### The transverse speed of sound, shear modulus and density of crystals of three elements from calculation

We calculated the transverse speed of sound, shear modulus and density of 13 crystals of three elements with r2SCAN, using the unnamed code, and collected the results in the table below.

\begin{tabular}{lrrr}
\hline
crystal & transverse speed of sound (km/s) & shear modulus (GPa) & density (g/cm³) \\
\hline
Sc2AlN3 (I4/mmm) & 6.38 & 170.46 & 4.193 \\
Al3AsN2 (I-4m2) & 4.44 & 73.52 & 3.725 \\
Li2NbF6 (P-31m) & 2.92 & 32.48 & 3.812 \\
Li2HfF6 (P-31m) & 2.86 & 42.54 & 5.205 \\
BaTiSe3 (cubic perovskite) & 2.34 & 29.78 & 5.430 \\
MgCdS2 (P-4m2) & 2.33 & 18.93 & 3.477 \\
Zn2CdO3 (Cmc2\_1) & 2.26 & 31.44 & 6.152 \\
Lu4SeS3 (Pm-3m) & 2.21 & 44.55 & 9.093 \\
MgCd3S4 (P-43m) & 2.09 & 17.93 & 4.121 \\
In4BiAs3 (P-43m) & 2.01 & 24.29 & 6.012 \\
Pb2SeS (P4/mmm) & 1.99 & 30.70 & 7.763 \\
In2BiAs (P-4m2) & 1.80 & 20.84 & 6.409 \\
InAu2Sn (P-6m2) & 1.40 & 22.69 & 11.599 \\
\hline
\end{tabular}

The calculations placed Sc2AlN3 at the top of the range in transverse speed of sound, with 6.38 km/s, and InAu2Sn at the bottom, with 1.40 km/s. Crystals with a higher transverse speed of sound mostly showed a lower density.

Against this tendency, the transverse speed of sound of Sc2AlN3 (6.38 km/s) exceeded that of MgCdS2 (2.33 km/s), while the density of Sc2AlN3, at 4.193 g/cm³, was higher than that of MgCdS2, at 3.477 g/cm³. The 3 crystals that contain indium had a mean transverse speed of sound of 1.74 km/s, compared with 2.98 km/s for the others.